Crystals that contain bismuth and their formation energy, volume per atom and density

The following table holds calculated formation energy, volume per atom and density for 11 crystals that contain bismuth. SevenNet was used with SevenNet-0 for all of them.

| crystal | structure | formation energy (eV/atom) | volume per atom (Å³) | density (g/cm³) |
|---|---|---|---|---|
| Sr3Bi4 | Fdd2 | −0.7306 | 37.0 | 7.039 |
| InBi2 | P6/mmm | 0.0127 | 31.3 | 9.411 |
| Sr2Ti2Bi2OF2 | I4/mmm | −2.1242 | 20.8 | 6.595 |
| KBiF6 | P4_2/mcm | −2.1751 | 18.9 | 3.980 |
| NbPb2BiO6 | Amm2 | −1.6588 | 17.9 | 7.531 |
| LiPd2Bi | Pm-3m | −0.4096 | 17.6 | 10.085 |
| CuBiO2 | Immm | −0.9212 | 16.9 | 7.463 |
| Ba2ScBiO6 | P4/mmm | −2.4162 | 15.5 | 6.674 |
| InBiO3 | R32 | −1.3794 | 15.1 | 8.177 |
| LaIn2BiO6 | Pmn2_1 | −1.9718 | 14.4 | 7.784 |
| LaAl2BiO6 | P-3m1 | −2.5409 | 13.4 | 6.147 |

LiPd2Bi has the highest density, with 10.085 g/cm³. KBiF6 has the lowest, with 3.980 g/cm³. The formation energy and the density tend to rise together. There may be exceptions. An exception is Sr3Bi4. Its formation energy of −0.7306 eV/atom is higher than the −1.9718 eV/atom of LaIn2BiO6. Its density of 7.039 g/cm³ is lower than the 7.784 g/cm³ of LaIn2BiO6. Averaged over the 3 crystals that contain indium, the density is 8.457 g/cm³. Averaged over the others, it is 6.939 g/cm³.